I computed lattice parameter b and volume per atom for 12 crystals of space group P2/m that contain selenium with PBE, using GPAW 26.7.0. The results are in the table.

```
crystal      b (Å)  volume per atom (Å³)
FeSeS       3.5055                  15.3
RuMoTe2Se2  3.6508                  21.8
Ta2NbWSe8   3.4329                  21.8
OsMoTe2Se2  3.7378                  22.1
IrMoTe2Se2  3.9114                  22.5
ZrCrAgSe4   3.7642                  23.5
Cd4TeSe2S   4.0363                  25.2
ZnCdPb6Se8  4.3491                  27.9
MgAlSe2I    3.7343                  28.5
MgGaSe2I    3.7911                  28.9
Sn4Te2SeS   4.3639                  29.2
ZnHgPb6Se8  4.4194                  29.3
```

ZnHgPb6Se8 has the largest volume per atom in the table, 29.3 Å³. FeSeS has the smallest, 15.3 Å³. A larger volume per atom tends to go with a larger lattice parameter b, though not in every case. One exception: MgAlSe2I has a larger volume per atom than IrMoTe2Se2, 28.5 Å³ against 22.5 Å³, but its lattice parameter b is smaller, 3.7343 Å against 3.9114 Å. MgGaSe2I and Cd4TeSe2S break the tendency too. MgGaSe2I has the larger volume per atom (28.9 Å³ against 25.2 Å³), yet its lattice parameter b is smaller (3.7911 Å against 4.0363 Å).